Exercise on crystals of space group P2/m that contain nitrogen: band gap, lattice parameter a and lattice parameter b

Using VASP 6.6.1 at the r2SCAN+rVV10 level, we computed the band gap, lattice parameter a and lattice parameter b of 15 crystals of space group P2/m that contain nitrogen. The table collects these results.

\begin{tabular}{lrrr}
\hline
crystal & band gap (eV) & a (Å) & b (Å) \\
\hline
Y6ScInN8 & 0.875 & 5.9155 & 3.409 \\
Y6ScGaN8 & 0.723 & 5.8935 & 3.366 \\
Y6ScAlN8 & 0.573 & 5.8440 & 3.358 \\
YSc2InN4 & 1.185 & 5.6528 & 3.290 \\
YAlIn2N4 & 0.759 & 5.5738 & 3.287 \\
YScAlInN4 & 1.852 & 5.4486 & 3.238 \\
Zr3Hf3CN5 & 0.000 & 5.6103 & 3.224 \\
YSc2AlN4 & 0.661 & 5.5315 & 3.193 \\
YAl2InN4 & 1.978 & 5.3498 & 3.142 \\
ZrTa2NbN4 & 0.000 & 5.4284 & 3.141 \\
YAlGa2N4 & 1.425 & 5.2741 & 3.139 \\
Hf3Mo3CN5 & 0.000 & 5.4261 & 3.138 \\
HfTa2NbN4 & 0.000 & 5.4254 & 3.127 \\
TiTa2NbN4 & 0.000 & 5.3232 & 3.080 \\
Ti2TaNbN4 & 0.000 & 5.2842 & 3.044 \\
\hline
\end{tabular}

- No crystal in the table exceeds Y6ScInN8 in lattice parameter a (5.9155 Å), and none falls below YAlGa2N4 (5.2741 Å).
- In most cases, the crystal with the larger lattice parameter b also has the larger lattice parameter a.
- Compare YAl2InN4 with Hf3Mo3CN5. Although YAl2InN4 has the larger lattice parameter b of the two (3.142 Å against 3.138 Å), its lattice parameter a of 5.3498 Å is smaller than the 5.4261 Å of Hf3Mo3CN5.
- YAlGa2N4 and HfTa2NbN4 likewise do not follow the pattern, because YAlGa2N4 combines the larger lattice parameter b (3.139 Å versus 3.127 Å) with a lattice parameter a that is smaller (5.2741 Å versus 5.4254 Å).